The volume per atom and density of states near the Fermi level of 10 crystals that contain hydrogen are listed below. They were computed with VASP, using rev-vdW-DF2.

| crystal | structure | volume per atom (Å³) | DOS within 0.2 eV of the Fermi level (states/eV per atom) |
|---|---|---|---|
| TiH2 | fluorite | 7.13 | 0.6 |
| HS | wurtzite | 13.21 | 0.5 |
| AuBiH4 | Cmmm | 12.95 | 0.2 |
| YAuH4 | Cmmm | 10.85 | 0.1 |
| TiH2 | rutile | 8.08 | 0.3 |
| WPH | P-6m2 | 11.32 | 0.3 |
| GeH4 | Pmma | 13.47 | 0.1 |
| MgNiSn2H6 | Amm2 | 12.33 | 0.1 |
| SnPbSbH | Amm2 | 23.31 | 0.4 |
| MgFeSn2H6 | Amm2 | 11.35 | 0.3 |

For these crystals, the volume per atom and the density of states near the Fermi level appear unrelated.